### Computed gap between filled and empty levels and maximum atomic spin moment for point defects in crystals that contain sulfur

We calculated the gap between filled and empty levels and maximum atomic spin moment of 7 point defects in crystals that contain sulfur with PBEsol in VASP 6.6.1. The table collects the results.

```
crystal,crystal structure,defect,gap between filled and empty levels (eV),max. spin moment of an atom (μB)
NaBiS2,R-3m,"Na-on-Bi antisite, cell of 28 atoms",0.000,0.00
Sn3Se5S,–,"Sb-doped, sheet, cell of 27 atoms",0.000,0.14
HgS,zinc blende,"Hg vacancy, cell of 31 atoms",0.000,0.00
GaS,–,"Zn-doped, sheet, cell of 36 atoms",0.144,0.15
Li5PS4Cl2,Amm2,6.25% Bi,0.202,0.36
TiSeS,–,"8.33% Fe, sheet",0.269,1.37
Li3SbS3,R-3,"Si-doped, cell of 28 atoms",0.597,0.25
```

Where the maximum atomic spin moment is larger, the gap between filled and empty levels is mostly larger as well. Li5PS4Cl2 with 6.25% Bi runs against this tendency: its maximum atomic spin moment is larger than that of Si-doped Li3SbS3 (0.36 μB vs. 0.25 μB), but its gap between filled and empty levels is smaller (0.202 eV vs. 0.597 eV).